## Calculated shear modulus and volume per atom for crystals of space group Pm

We calculated the shear modulus and volume per atom of 10 crystals of space group Pm with SevenNet-l3i5, using SevenNet. The results are shown in the table below.

\begin{tabular}{lrr}
\hline
crystal & shear modulus (GPa) & volume per atom (Å³) \\
\hline
Fe3Ni5B4 & 86.5 & 8.9 \\
MgZn2Al2Si3N8 & 97.8 & 10.7 \\
Nb2WCN2 & 76.5 & 11.6 \\
Zn6WMoN8 & 39.4 & 12.6 \\
ScZn2GaIn2O8 & 52.8 & 12.6 \\
Cu4AgIr & 41.1 & 13.4 \\
Co3PtSiGe3 & 35.8 & 13.8 \\
Ni2PdPtGe4 & 35.5 & 15.1 \\
PtRuSiGe & 41.9 & 15.2 \\
Ga3In3TeSe5 & 19.1 & 25.2 \\
\hline
\end{tabular}

The shear modulus spans a range from 19.1 GPa for Ga3In3TeSe5 up to 97.8 GPa for MgZn2Al2Si3N8. These are the lowest and highest values in the table. Comparing any two crystals in the table, the one with the larger volume per atom will usually have the lower shear modulus. This is a general pattern rather than a rule without exceptions.

One exception is given by PtRuSiGe and Zn6WMoN8, with values of volume per atom of 15.2 Å³ and 12.6 Å³ and values of shear modulus of 41.9 GPa and 39.4 GPa. Here the crystal with the larger volume per atom, PtRuSiGe, has the higher shear modulus. On average, the shear modulus is 71.2 GPa for the 3 crystals that contain nitrogen and 44.7 GPa for all the others.